# Calculated values of elastic constant C13 and lattice parameter a across crystals of space group I-42m that contain sulfur

This table summarises the elastic constant C13 and lattice parameter a of 12 crystals of space group I-42m that contain sulfur. Each value comes from a PBEsol calculation run in GPAW.

```json
[
  {"crystal": "Be2GaCuS4", "C13 (GPa)": 73.4, "a (Å)": 5.06},
  {"crystal": "TiZnCu2S4", "C13 (GPa)": 76.6, "a (Å)": 5.32},
  {"crystal": "Zn2GaCuS4", "C13 (GPa)": 69.4, "a (Å)": 5.34},
  {"crystal": "Zn2InCuS4", "C13 (GPa)": 66.1, "a (Å)": 5.42},
  {"crystal": "Li2CdSiS4", "C13 (GPa)": 34.7, "a (Å)": 5.43},
  {"crystal": "Na2CdSiS4", "C13 (GPa)": 30.2, "a (Å)": 5.46},
  {"crystal": "Zn2AlAgS4", "C13 (GPa)": 66.3, "a (Å)": 5.48},
  {"crystal": "Mg2ScCuS4", "C13 (GPa)": 61.5, "a (Å)": 5.52},
  {"crystal": "Mg2InCuS4", "C13 (GPa)": 57.5, "a (Å)": 5.58},
  {"crystal": "InCd2CuS4", "C13 (GPa)": 61.0, "a (Å)": 5.63},
  {"crystal": "AlCd2AgS4", "C13 (GPa)": 59.8, "a (Å)": 5.73},
  {"crystal": "SrLi2GeS4", "C13 (GPa)": 29.7, "a (Å)": 6.55}
]
```

As a rule, though not in every case, the lattice parameter a is smaller where the elastic constant C13 is higher. For InCd2CuS4 and Na2CdSiS4 the pattern is reversed: InCd2CuS4 has the higher elastic constant C13 (61.0 GPa vs 30.2 GPa) but the larger lattice parameter a (5.63 Å vs 5.46 Å).

Some of the crystals considered here exist only on paper, and the calculations do not show which of them can be made.